For 13 point defects in crystals that contain tungsten, the defect formation energy and outward shift of the neighbours were calculated with PET-OMat-S using UPET. The results are collected in the following table.

| crystal | crystal structure | defect | defect formation energy (eV) | mean outward shift of neighbours (Å) |
|---|---|---|---|---|
| ZrWBC | R3m | Zr vacancy, cell of 27 atoms | 5.736 | −0.05 |
| W3MoB8 | P3m1 | Mo vacancy, cell of 47 atoms | 2.816 | −0.04 |
| WSiC2 | P6_3mc | C vacancy (4-fold site), cell of 31 atoms | 0.295 | 0.02 |
| WMoSiC | P3m1 | Si vacancy, cell of 35 atoms | 1.685 | −0.01 |
| Zr4WC5 | R-3m | Zr vacancy (site 2 of 2), cell of 29 atoms | 8.439 | 0.12 |
| WSeS | – | S vacancy, sheet, cell of 35 atoms | 3.279 | −0.01 |
| NbW2MoSi8 | P2/m | W vacancy (site 1 of 2), cell of 23 atoms | 3.683 | −0.02 |
| NbWMoSi6 | Imm2 | Si vacancy (next to 2 Mo, 2 Nb, 5 Si and 1 W), cell of 26 atoms | 2.601 | 0.00 |
| WSe2 | – | W-on-Se antisite, sheet, cell of 36 atoms | 7.229 | 0.01 |
| ZrWS2 | Pmm2 | S vacancy (next to 4 W and 2 Zr), cell of 31 atoms | 1.778 | −0.03 |
| WPCl | – | W-on-P antisite, sheet, cell of 36 atoms | 2.689 | −0.03 |
| TiAl6W | C2/m | Al vacancy (next to 8 Al, 2 Ti and 2 W), cell of 23 atoms | 1.586 | −0.02 |
| WN | wurtzite | W vacancy, cell of 35 atoms | 1.928 | 0.07 |

The largest outward shift of the neighbours in the table belongs to the Zr vacancy in Zr4WC5, at 0.12 Å. The smallest belongs to the Zr vacancy in ZrWBC, at −0.05 Å. Within this set, the defect formation energy shows no evident dependence on the outward shift of the neighbours.

Only neutral defects are considered, and the pure elements serve as the reservoir for the atoms exchanged.